Listed below are the mean nearest-neighbour distance, bulk modulus, elastic constant C33 and transverse speed of sound of 16 crystals of space group P4/mmm that contain oxygen, as calculated with MACE-MPA-0 using MACE 0.3.16.

| crystal | mean nearest-neighbour distance (Å) | bulk modulus (GPa) | C33 (GPa) | transverse speed of sound (km/s) |
|---|---|---|---|---|
| BaSnSeO2 | 2.467 | 74.54 | 129.8 | 2.68 |
| TiTaPb2O6 | 2.153 | 158.02 | 228.7 | 2.76 |
| EuZrSO2 | 2.359 | 83.24 | 81.9 | 2.86 |
| BaTaPO2 | 2.359 | 118.49 | 245.2 | 2.92 |
| BaSr2Ru3O9 | 2.157 | 166.68 | 234.0 | 3.00 |
| HfTiPb2O6 | 2.164 | 172.63 | 300.1 | 3.08 |
| CdCoO2 | 2.293 | 163.07 | 262.3 | 3.19 |
| HfNbO4 | 2.189 | 272.88 | 535.4 | 3.28 |
| Sr3Hf2TaO9 | 2.215 | 166.76 | 337.4 | 3.43 |
| BaCaHf2O6 | 2.246 | 164.00 | 320.4 | 3.44 |
| Ba2NbFeO6 | 2.181 | 138.16 | 187.1 | 3.55 |
| La2NiSiO6 | 2.001 | 188.10 | 321.0 | 4.00 |
| Zr2CO | 2.316 | 252.25 | 487.7 | 4.08 |
| La3Al2FeO9 | 2.069 | 186.54 | 311.2 | 4.14 |
| KVO2 | 2.265 | 112.47 | 352.0 | 4.28 |
| KLaTi2O6 | 2.116 | 181.17 | 320.4 | 4.42 |

The bulk moduli and elastic constants C33 in the table are broadly correlated: crystals with a higher bulk modulus mostly show a higher elastic constant C33. An exception to this trend is BaSr2Ru3O9: its bulk modulus is higher than that of KVO2 (166.68 GPa vs 112.47 GPa), yet its elastic constant C33 is lower (234.0 GPa vs 352.0 GPa). A mean elastic constant C33 of 373.3 GPa is obtained for the 4 crystals that contain hafnium, compared with 263.4 GPa for the rest.